Below are 9 crystals of space group F-43m. Their band gaps were calculated using HSE03 as implemented in VASP. All structures were relaxed with r2SCAN before these calculations. Note on the columns: the mean atomic mass is taken from the formula, not calculated.

```
crystal	mean atomic mass (u)	band gap (eV)
BeSO4	17.51	7.62
KLaHfTiO6	50.04	3.58
HgSO4	49.44	3.35
MgAl4CdS8	35.79	3.27
RbKTiCl6	42.79	3.16
BaCaCoWO6	51.62	0.00
HfInIrRu	146.65	0.00
Li2AgBi	82.68	0.00
HfTlIrRu	169.04	0.00
```

The mean atomic mass generally runs against the band gap: where one is larger, the other is usually lower. Not every pair fits. KLaHfTiO6 has a band gap of 3.58 eV and MgAl4CdS8 one of 3.27 eV, yet the mean atomic mass of KLaHfTiO6 (50.04 u) is higher than that of MgAl4CdS8 (35.79 u). The mean band gap is 4.75 eV for the 3 crystals that contain sulfur and 1.12 eV for the others.

These calculations say nothing about whether every crystal here can be made, and some are known only on paper.